### Overview of net spin moments per atom in crystals that contain oxygen

For 9 crystals that contain oxygen, the net spin moments per atom were calculated with PBE+rVV10L using VASP 6.6.1, and the results are given below. A prior relaxation with PBE provided the crystal structures for these calculations. Unlike the other columns, the mean atomic mass comes directly from the formula, not from the calculations.

```
crystal    structure  mean atomic mass (u)  net moment per atom (μB)
MnO2           Fd-3m                    29                       1.0
GaCoAgO3      Pmn2_1                    47                       0.5
LiV2O4        P2_1/m                    25                       0.4
Sr2NbFeO6     P4/mmm                    42                       0.4
Ti3InO6           R3                    35                       0.3
LiLa2RuO6     P2_1/c                    48                       0.3
Sr2NbRuO6     P4/mmm                    47                       0.1
MnAu4O4        I-42m                   101                       0.1
TiIn3O6           R3                    49                       0.0
```

Most crystals with a larger net spin moment per atom show a lower mean atomic mass, although the pattern is not strict. The tendency does not hold for GaCoAgO3 and Ti3InO6. With 0.5 μB against 0.3 μB, GaCoAgO3 leads in net spin moment per atom, while its mean atomic mass of 47 u is higher than the 35 u of Ti3InO6.

The results say nothing about whether all of these crystals can be made, and some of them exist only on paper.